Calculated values (PET-OMAD-S, UPET 0.3.1) of the maximum zone-centre phonon frequency without LO shift, minimum optical phonon frequency and mean nearest-neighbour distance are tabulated for 10 crystals of two elements.

```
crystal  structure  max. phonon at Γ, no LO shift (cm⁻¹)  min. optical phonon at Γ (cm⁻¹)  mean nearest-neighbour distance (Å)
CO2          I-42d                               1067.66                           344.78                                1.394
SnO2        C222_1                                914.52                           -88.27                                1.936
Si5Ge3        Amm2                                480.22                            63.67                                2.373
SiGe7         Amm2                                374.52                            57.45                                2.428
CrSi2       P6_222                                467.03                           192.48                                2.454
V2Pd        P4/nmm                                314.78                            91.31                                2.555
TlPd3       I4/mmm                                188.88                           108.02                                2.796
ZrSe2     fluorite                                155.11                           111.49                                2.814
MgBi       WC type                                207.30                           121.87                                3.103
KPb3          R-3m                                129.03                           -35.82                                3.343
```

The mean nearest-neighbour distance ranges from 1.394 Å for CO2 to 3.343 Å for KPb3. Where the maximum zone-centre phonon frequency without LO shift is higher, the mean nearest-neighbour distance is mostly smaller. An exception is CrSi2: its maximum zone-centre phonon frequency without LO shift is higher than that of SiGe7 (467.03 cm⁻¹ against 374.52 cm⁻¹), yet its mean nearest-neighbour distance is larger (2.454 Å against 2.428 Å). Imaginary phonon frequencies are recorded in the table with a negative sign. Any such entry shows that the structure is not stable in this form.